The table collects AM05 results from Quantum ESPRESSO for the densities of states near the Fermi level of 8 crystals that contain titanium. We use crystal structures that were previously relaxed with PBE. Only the mean atomic mass derives from the formula itself, not from the calculations.

| crystal | structure | mean atomic mass (u) | DOS within 0.2 eV of the Fermi level (states/eV per atom) |
|---|---|---|---|
| TiNb5 | P2/m | 85 | 1.448 |
| HfTiB2 | P2_1/m | 62 | 0.508 |
| LaTiSO2 | P4/mmm | 50 | 0.375 |
| Ti3VSi2Ge2 | Pmmm | 49 | 0.688 |
| ZrTiSi2 | Pmn2_1 | 49 | 0.305 |
| Zr2TiN3 | P-3m1 | 45 | 0.351 |
| TiSi2 | Cmcm | 35 | 0.270 |
| ScTiN2 | Pmmn | 30 | 0.301 |

The density of states near the Fermi level ranges from 0.270 states/eV per atom for TiSi2 to 1.448 states/eV per atom for TiNb5. The density of states near the Fermi level mostly increases along with the mean atomic mass: a higher mean atomic mass usually comes with a higher density of states near the Fermi level. Compared with Ti3VSi2Ge2, LaTiSO2 has a higher mean atomic mass (50 u against 49 u) but a lower density of states near the Fermi level (0.375 states/eV per atom against 0.688 states/eV per atom), contrary to the trend.